# Calculated volume per atom and lattice parameter c of crystals of space group Pmma

We calculated the volume per atom and lattice parameter c of 9 crystals of space group Pmma with PBE+U. The runs were done in VASP 6.6.1. The table shows the results.

| crystal | volume per atom (Å³) | c (Å) |
|---|---|---|
| BaNdFe2O5 | 13.97 | 7.75 |
| EuAl4Pd | 19.56 | 7.17 |
| RbMn3F10 | 14.08 | 7.00 |
| Gd2Ga2Ni3 | 18.08 | 6.92 |
| CsSc2CrF10 | 14.98 | 6.84 |
| RbIn2CoF10 | 14.92 | 6.71 |
| KV2InF10 | 13.87 | 6.50 |
| KCr2InF10 | 13.66 | 6.44 |
| MnPdO3 | 11.60 | 5.05 |

The largest value of the volume per atom is 19.56 Å³, for EuAl4Pd. The smallest is 11.60 Å³, for MnPdO3. The volume per atom and the lattice parameter c tend to rise together. A larger volume per atom mostly goes with a larger lattice parameter c. One exception is Gd2Ga2Ni3. It has a larger volume per atom than BaNdFe2O5 (18.08 Å³ against 13.97 Å³), but a smaller lattice parameter c (6.92 Å against 7.75 Å). CsSc2CrF10 and RbMn3F10 are another exception. CsSc2CrF10 has the larger volume per atom (14.98 Å³ against 14.08 Å³), but its lattice parameter c is smaller: 6.84 Å against 7.00 Å.